**Point defects in crystals that contain aluminium: calculated change in volume per atom and maximum gap near the Fermi level**

This table reports calculated change in volume per atom and maximum gap near the Fermi level for 12 point defects in crystals that contain aluminium. The calculations used PBEsol in VASP 6.6.1.

| crystal | crystal structure | defect | change in volume (%) | max. gap near the Fermi level (eV) |
|---|---|---|---|---|
| ScAlN2 | C2/m | O-doped, cell of 32 atoms | -0.08 | 0.8 |
| Al5InAs3P3 | Cm | 11.1% Si | -0.03 | 0.8 |
| Al5InN6 | P3m1 | 4.17% O | 0.58 | 0.8 |
| AlCuTe2 | I-42d | Ga-doped, cell of 32 atoms | -0.06 | 0.9 |
| Al3GaP4 | Pmn2_1 | 16.7% Sn | 3.10 | 1.0 |
| Al4C3 | R-3m | Ge-doped, cell of 28 atoms | 0.04 | 1.2 |
| AlAs | zinc blende | Be-doped, cell of 32 atoms | -1.75 | 1.3 |
| GaAlN2 | P-4m2 | 12.5% O | 1.15 | 2.2 |
| Al3BN4 | P-42m | Si-doped, +2.4% biaxial strain in the (001) plane, cell of 32 atoms | 1.38 | 2.3 |
| AlBiO3 | R3c | 25% Hf | -1.69 | 2.9 |
| Y2AlGaO6 | R3 | In-doped, cell of 40 atoms | -0.65 | 3.6 |
| Al2O3 | C2/m | 12.5% Si | 1.06 | 3.9 |

With 3.10 %, Al3GaP4 with 16.7% Sn shows the largest change in volume per atom of the crystals listed, whereas Be-doped AlAs shows the smallest change in volume per atom, -1.75 %. The table reveals no consistent connection between maximum gap near the Fermi level and change in volume per atom. The 3 crystals that contain gallium have a mean change in volume per atom of 1.20 %, the others one of -0.06 %.